**Densities of states near the Fermi level for crystals of three elements**

For 10 crystals of three elements, the table shows densities of states near the Fermi level. These are results of LAK calculations run in VASP. Unlike the other columns, mean atomic mass follows from the formula alone.

| crystal | DOS within 0.2 eV of the Fermi level (states/eV per atom) | mean atomic mass (u) |
|---|---|---|
| Zr3TiN4 (R-3m) | 0.34 | 47 |
| BiFeO3 (cubic perovskite) | 0.20 | 63 |
| Al2AsN (P-4m2) | 0.09 | 36 |
| LiOsO3 (R-3c) | 0.53 | 49 |
| MoSiGe (F222) | 0.25 | 66 |
| Fe3Pd2Pt (P4/mmm) | 0.59 | 96 |
| Zr2NbO6 (Immm) | 0.70 | 41 |
| HfTiN2 (P4/mmm) | 0.41 | 64 |
| TaNbSi2 (Pmmm) | 0.43 | 83 |
| SrPtSi3 (I4mm) | 0.28 | 73 |

The density of states near the Fermi level and the mean atomic mass appear unrelated across this table. The density of states near the Fermi level ranges from 0.09 states/eV per atom for Al2AsN to 0.70 states/eV per atom for Zr2NbO6.